## Results for point defects in crystals that contain oxygen: maximum atomic spin moment and change in volume per atom

The table lists 7 point defects in crystals that contain oxygen with their maximum atomic spin moment and change in volume per atom. We calculated these values with PBEsol, using VASP.

| crystal | crystal structure | defect | max. spin moment of an atom (μB) | change in volume (%) |
|---|---|---|---|---|
| MnCrO4 | P2_1/m | 12.5% N | 2.7 | -0.2 |
| NaRhO2 | R-3m | 25% Ni | 0.9 | -2.1 |
| ScAlO3 | R3c | Ti-doped, cell of 40 atoms | 0.8 | -0.2 |
| AlGaO3 | P2_1 | 16.7% N | 0.5 | 3.6 |
| BaSrTi2O6 | I4mm | 8.33% N | 0.5 | 0.7 |
| Sr4As2O | I4/mmm | Ge-doped, cell of 35 atoms | 0.2 | 0.5 |
| Li2O | antifluorite | 3.85% Cd | 0.2 | 7.9 |

We observe an inverse trend between the change in volume per atom and the maximum atomic spin moment. Exceptions may occur. An exception appears for AlGaO3 with 16.7% N and Ge-doped Sr4As2O. Their changes in volume per atom are 3.6 % and 0.5 %, so the change in volume per atom of AlGaO3 with 16.7% N is larger. Their maximum atomic spin moments are 0.5 μB and 0.2 μB, so the maximum atomic spin moment of AlGaO3 with 16.7% N is larger.